Each row of the table below is one of 18 films that contain oxygen. The columns give the electron affinity, surface energy and minimum direct gap, which we calculated with LDA in Quantum ESPRESSO.

\begin{tabular}{lrrrrr}
\hline
crystal & crystal structure & film & electron affinity (eV) & surface energy (J/m²) & minimum direct gap (eV) \\
\hline
CaHfO2F2(11-20) & R3m & 7.3 Å & 1.62 & 0.85 & 4.777 \\
MgO(001) & rock salt & 6.2 Å & 1.90 & 1.16 & 3.635 \\
LaTaO4(001) & P2\_1/c & 7.6 Å & 1.95 & 1.11 & 4.063 \\
Na2SO4(010) & Fddd & 4.8 Å & 2.04 & 0.40 & 4.707 \\
ZrHfO4(010) & Pmmn & 3.5 Å & 2.72 & 1.21 & 3.672 \\
ScAlCu2O4(11-20) & P-3m1 & 7.5 Å & 2.77 & 1.23 & 1.794 \\
MgSiO3(001) & Pnma & 7.1 Å & 3.52 & 1.77 & 3.475 \\
LiTaO3(11-20) & R3c & 10.2 Å & 3.81 & 1.59 & 3.429 \\
ScInCu2O4(11-20) & P-3m1 & 8.1 Å & 4.07 & 1.17 & 0.616 \\
TaNbO5(100) & Pmn2\_1 & 5.7 Å & 4.16 & 0.88 & 2.559 \\
NaNbO3(11-20) & R3c & 10.8 Å & 4.26 & 1.16 & 2.628 \\
AlInCu2O4(010) & C2/m & 6.0 Å & 4.47 & 1.08 & 0.521 \\
GaInO3(0001) & R-3 & 14.0 Å & 4.57 & 1.38 & 1.869 \\
LiNbO3(11-20) & R3c & 7.6 Å & 4.74 & 1.47 & 2.693 \\
Ga2O3(100) & C2/m & 11.8 Å & 4.93 & 0.74 & 2.384 \\
ZnCdO2(11-20) & R3m & 8.3 Å & 5.22 & 0.91 & 0.739 \\
V2O5(010) & Pmmn & 17.4 Å & 6.03 & 0.87 & 1.061 \\
GeO2(101) & rutile & 9.6 Å & 6.56 & 1.92 & 1.234 \\
\hline
\end{tabular}

The largest minimum direct gap in the table belonged to CaHfO2F2(11-20), with 4.777 eV, and the smallest to AlInCu2O4(010), with 0.521 eV. The electron affinity and the minimum direct gap tended to move in opposite directions. Crystals whose electron affinity was larger mostly had a minimum direct gap that was smaller. Not all crystals followed this. Compared with ScInCu2O4(11-20), Ga2O3(100) had a larger electron affinity, 4.93 eV against 4.07 eV, and still a larger minimum direct gap, 2.384 eV against 0.616 eV. Two crystals with nearly equal electron affinity were ZrHfO4(010) and ScAlCu2O4(11-20) (2.72 eV and 2.77 eV). Even so, the minimum direct gap of ZrHfO4(010) was 3.672 eV and that of ScAlCu2O4(11-20) was 1.794 eV. It was also useful to average by group. For the 3 crystals that contain copper, the mean minimum direct gap came to 0.977 eV, compared with 2.862 eV for the remaining crystals.